We start with 8 crystals of space group P-42_1m. Their minimum direct gaps were calculated with GLLB-SC in GPAW, and the table shows the results. The structures themselves come from an earlier relaxation with PBEsol, not from the method used for the properties. Unlike the other columns, the mean atomic mass needs no calculation of this kind, since it is fixed by the formula.

```json
[
  {"crystal": "AlSbO4", "mean atomic mass (u)": 35.46, "minimum direct gap (eV)": 4.742},
  {"crystal": "TaAlO4", "mean atomic mass (u)": 45.32, "minimum direct gap (eV)": 6.169},
  {"crystal": "YAgTe2", "mean atomic mass (u)": 112.99, "minimum direct gap (eV)": 1.656},
  {"crystal": "BaSe3", "mean atomic mass (u)": 93.56, "minimum direct gap (eV)": 2.042},
  {"crystal": "WO3", "mean atomic mass (u)": 57.96, "minimum direct gap (eV)": 2.788},
  {"crystal": "SnSiO4", "mean atomic mass (u)": 35.13, "minimum direct gap (eV)": 4.401},
  {"crystal": "GeSnO4", "mean atomic mass (u)": 42.56, "minimum direct gap (eV)": 2.901},
  {"crystal": "NbAlO4", "mean atomic mass (u)": 30.65, "minimum direct gap (eV)": 5.268}
]
```

If you sort the table by mean atomic mass, you will find that a higher mean atomic mass generally means a smaller minimum direct gap. Not every pair follows this pattern. Compare TaAlO4 and SnSiO4: TaAlO4 has the higher mean atomic mass, 45.32 u to 35.13 u, and still its minimum direct gap, 6.169 eV, is larger than the 4.401 eV of SnSiO4. The mean minimum direct gap is 5.393 eV for the 3 crystals that contain aluminium and 2.758 eV for all other crystals in the table. Of all the crystals in the table, TaAlO4 has the largest minimum direct gap, at 6.169 eV, and YAgTe2 the smallest minimum direct gap, at 1.656 eV.